For 10 crystals of space group Pm-3m, the heat capacity at 300 K, mean nearest-neighbour distance, transverse speed of sound and linear thermal expansion coefficient at 300 K were calculated with PBEsol. The calculations were done in VASP. The table shows the results.

```
crystal,isobaric heat capacity at 300 K (J/(K·mol of atoms)),mean nearest-neighbour distance (Å),transverse speed of sound (km/s),linear thermal expansion at 300 K (×10⁻⁶/K)
BaB6,13.76,1.940,5.5,4.6
SrB6,13.52,1.890,5.7,4.7
ZrTa3C4,18.67,2.246,4.2,5.3
CaB6,13.52,1.860,5.8,5.5
Hf3NbC4,19.01,2.281,4.2,5.7
Y3TlC,23.04,2.631,3.1,8.2
Ni3IrSi8,21.79,2.350,3.3,8.4
Y3ScSb4,24.38,3.026,2.5,10.8
La4TeS3,24.60,2.990,2.5,11.3
Rb3KF4,25.26,2.773,2.1,35.0
```

The linear thermal expansion coefficient at 300 K ranges from 4.6 ×10⁻⁶/K for BaB6 to 35.0 ×10⁻⁶/K for Rb3KF4. Crystals with a higher heat capacity at 300 K tend to have a larger linear thermal expansion coefficient at 300 K as well. This is a general trend and not a strict rule. Comparing BaB6 and CaB6 shows an exception. The heat capacity at 300 K is higher for BaB6 (13.76 J/(K·mol of atoms)) than for CaB6 (13.52 J/(K·mol of atoms)). The linear thermal expansion coefficient at 300 K, however, is smaller for BaB6 (4.6 ×10⁻⁶/K) than for CaB6 (5.5 ×10⁻⁶/K). One element changes down its group in the series CaB6 5.5 ×10⁻⁶/K, SrB6 4.7 ×10⁻⁶/K, BaB6 4.6 ×10⁻⁶/K. Along this series, the linear thermal expansion coefficient at 300 K drops at each step.